A table of calculated formation energies for crystals of three elements

For 9 crystals of three elements, the formation energies were computed at the RPA@r2SCAN level with VASP 6.6.1. The values are given in the table. The geometries were taken from an earlier relaxation with r2SCAN. The mean atomic mass was not a result of the calculations but followed from the chemical formula.

| crystal | structure | mean atomic mass (u) | formation energy (eV/atom) |
|---|---|---|---|
| TaRuSb | half-Heusler | 135 | -0.4365 |
| Ba2AuAs | Heusler | 137 | -1.0969 |
| Mo3As2P | R32 | 78 | -0.3930 |
| CuInS2 | P-4m2 | 61 | -0.7061 |
| TaW2N3 | R32 | 98 | -0.4731 |
| Ca2AuO3 | C2/m | 54 | -2.0997 |
| NiBiO3 | cubic perovskite | 63 | -0.9508 |
| BSi2As | I-42d | 35 | -0.0993 |
| LiAlS2 | P6_3/mmc | 25 | -1.3716 |

Within this set of crystals, the formation energy showed no clear dependence on the mean atomic mass.